# Effective electron mass and minimum direct gap of crystals that contain germanium: calculated values

Scope: 14 crystals that contain germanium. Quantities: effective electron mass and minimum direct gap. Method: PBE, run in CP2K. Before these calculations, all structures had been relaxed with PBEsol. The column for mean atomic mass follows directly from each formula and involves no calculation of the crystal.

| crystal | electron mass (mₑ) | mean atomic mass (u) | minimum direct gap (eV) |
|---|---|---|---|
| Zr2SiGeO8 (I-4) | 1.55 | 34.26 | 4.3 |
| SiGeSn2O8 (C2) | 0.47 | 38.84 | 2.8 |
| ZrSi4GeN8 (Pm) | 0.73 | 27.73 | 2.7 |
| WGePbO6 (P2) | 1.44 | 62.18 | 3.6 |
| Hf2GeO6 (P-3m1) | 0.89 | 58.40 | 2.4 |
| BaGeP2O8 (C2/m) | 0.65 | 33.33 | 4.4 |
| ZrTiGe2O6 (Pmm2) | 0.44 | 38.03 | 2.1 |
| HfGeO4 (P-4m2) | 0.25 | 52.52 | 1.2 |
| TaAlGe2O6 (Fm-3m) | 0.28 | 44.92 | 2.1 |
| Sc2GeS4 (I-4m2) | 0.43 | 41.54 | 0.9 |
| Ge3Sn3N8 (P-6) | 0.18 | 49.01 | 0.9 |
| SiGeSn2O8 (I-4) | 0.20 | 38.84 | 1.5 |
| Si3GeO8 (P-4) | 1.02 | 23.74 | 5.6 |
| Zr2TiGeO8 (C2/m) | 0.71 | 35.91 | 1.5 |

Most crystals with a larger effective electron mass also show a larger minimum direct gap. Hf2GeO6 departs from the tendency relative to BaGeP2O8: a larger effective electron mass (0.89 mₑ against 0.65 mₑ) with a smaller minimum direct gap (2.4 eV against 4.4 eV). For the 11 crystals that contain oxygen, the mean minimum direct gap is 2.9 eV, compared with 1.5 eV for the others.